### On the gap between filled and empty levels and outward shift of the neighbours of point defects in crystals that contain oxygen

Each of the 7 point defects in crystals that contain oxygen in the table has been treated with PBEsol in the unnamed plane-wave code, and the gap between filled and empty levels and outward shift of the neighbours given there are the results of these calculations.

| crystal | crystal structure | defect | gap between filled and empty levels (eV) | mean outward shift of neighbours (Å) |
|---|---|---|---|---|
| TiO2 | P4_2/mnm | Ti vacancy, −1% biaxial strain in the (001) plane, cell of 47 atoms | 0.00 | 0.2 |
| Th2CeO6 | Immm | O vacancy (next to 2 Ce and 2 Th), cell of 35 atoms | 0.00 | 0.1 |
| HfVO4 | P2_1 | O vacancy (site 1 of 4), cell of 23 atoms | 0.00 | 0.1 |
| ScFeO3 | R32 | O vacancy (next to 2 Fe and 2 Sc), cell of 39 atoms | 0.04 | 0.1 |
| TiSiN2O | Cc | O vacancy, cell of 29 atoms | 1.68 | −0.2 |
| PdN2O6 | – | O vacancy (site 1 of 3), sheet, cell of 35 atoms | 1.76 | 0.0 |
| Ca3SiO5 | R3m | O vacancy (site 5 of 9), cell of 26 atoms | 2.57 | −0.2 |

Crystals with a larger outward shift of the neighbours tend to have a smaller gap between filled and empty levels. Counter to this trend, the outward shift of the neighbours of the O vacancy in PdN2O6 (0.0 Å) is larger than that of the O vacancy in TiSiN2O (−0.2 Å), and yet the gap between filled and empty levels of the O vacancy in PdN2O6 (1.76 eV) is larger than that of the O vacancy in TiSiN2O (1.68 eV).